# Outward shift of the neighbours, maximum shift of a host atom and defect formation energy computed for a set of point defects in crystals that contain germanium

We report the outward shift of the neighbours, maximum shift of a host atom and defect formation energy of 9 point defects in crystals that contain germanium. All values were computed with PET-MAD-S 1.6 in UPET 0.3.1.

| crystal | crystal structure | defect | mean outward shift of neighbours (Å) | max. shift of a host atom (Å) | defect formation energy (eV) |
|---|---|---|---|---|---|
| Zr2TaGe2 | P4/mbm | Zr vacancy, cell of 39 atoms | -0.1 | 0.269 | 3.438 |
| TiPtGe | half-Heusler | Ti vacancy, cell of 23 atoms | 0.1 | 0.094 | 3.424 |
| SiGe | Imm2 | Si vacancy (next to 2 Ge and 2 Si), cell of 29 atoms | -0.3 | 0.365 | 3.357 |
| Si2Ge | P3m1 | Si vacancy (site 4 of 8), cell of 47 atoms | -0.2 | 0.260 | 3.171 |
| Si4Ge3Sn | P3m1 | Si vacancy (next to 1 Ge and 3 Si), cell of 31 atoms | -0.5 | 2.089 | 1.051 |
| Si2GeC | P-4m2 | Ge-on-Si antisite (next to 2 C), cell of 32 atoms | 0.1 | 0.080 | 0.503 |
| GeSnTeSe | R3m | Te-on-Se antisite, cell of 28 atoms | 0.1 | 0.116 | 0.338 |
| SiGe7 | Cm | Ge-on-Si antisite, cell of 32 atoms | 0.0 | 0.045 | -0.028 |
| LiGeB4 | Pmmm | Li-on-Ge antisite, cell of 24 atoms | 0.0 | 0.044 | -2.094 |

Crystals with a higher defect formation energy tend to have a larger maximum shift of a host atom. The trend is not strict. Compare the Ti vacancy in TiPtGe with the Si vacancy in Si4Ge3Sn. The defect formation energy is higher for the Ti vacancy in TiPtGe (3.424 eV against 1.051 eV). The maximum shift of a host atom is smaller for the Ti vacancy in TiPtGe (0.094 Å against 2.089 Å). Among these crystals, the defect formation energy is highest for the Zr vacancy in Zr2TaGe2 (3.438 eV). It is lowest for the Li-on-Ge antisite in LiGeB4 (-2.094 eV). Each defect is neutral. Its energy is computed for atoms exchanged with the pure elements.